Minimum direct gaps of crystals of space group P-4m2 that contain oxygen

Here are calculated values for 16 crystals of space group P-4m2 that contain oxygen, covering minimum direct gaps, obtained with HSE06 using VASP. The crystal structures were relaxed beforehand with PBEsol. The mean atomic mass given in the table is derived from the formula alone.

<table>
<tr><th>crystal</th><th>mean atomic mass (u)</th><th>minimum direct gap (eV)</th></tr>
<tr><td>NbAlO4</td><td>31</td><td>3.58</td></tr>
<tr><td>ZrTiO4</td><td>34</td><td>3.94</td></tr>
<tr><td>Zr3TiO8</td><td>37</td><td>3.88</td></tr>
<tr><td>Zr3GeO8</td><td>40</td><td>2.49</td></tr>
<tr><td>Y2O3</td><td>45</td><td>3.08</td></tr>
<tr><td>NbInO4</td><td>45</td><td>3.74</td></tr>
<tr><td>ScTaO4</td><td>48</td><td>4.40</td></tr>
<tr><td>HfTiO4</td><td>48</td><td>3.94</td></tr>
<tr><td>ZnCdO2</td><td>52</td><td>1.45</td></tr>
<tr><td>ZrHfO4</td><td>56</td><td>6.09</td></tr>
<tr><td>Hf3TiO8</td><td>59</td><td>3.83</td></tr>
<tr><td>ZrHf3O8</td><td>63</td><td>6.07</td></tr>
<tr><td>LaTaO4</td><td>64</td><td>4.02</td></tr>
<tr><td>La2O3</td><td>65</td><td>3.60</td></tr>
<tr><td>Hf3SnO8</td><td>65</td><td>4.19</td></tr>
<tr><td>Lu2O3</td><td>80</td><td>2.64</td></tr>
</table>

The mean atomic mass does not follow the minimum direct gap in any clear way in this set. Averaged over the 5 entries that contain hafnium, the minimum direct gap is 4.82 eV, while the remaining crystals average 3.35 eV. Zr3TiO8 and Hf3TiO8 have nearly the same minimum direct gap (3.88 eV and 3.83 eV), yet their mean atomic mass differs clearly, at 37 u and 59 u.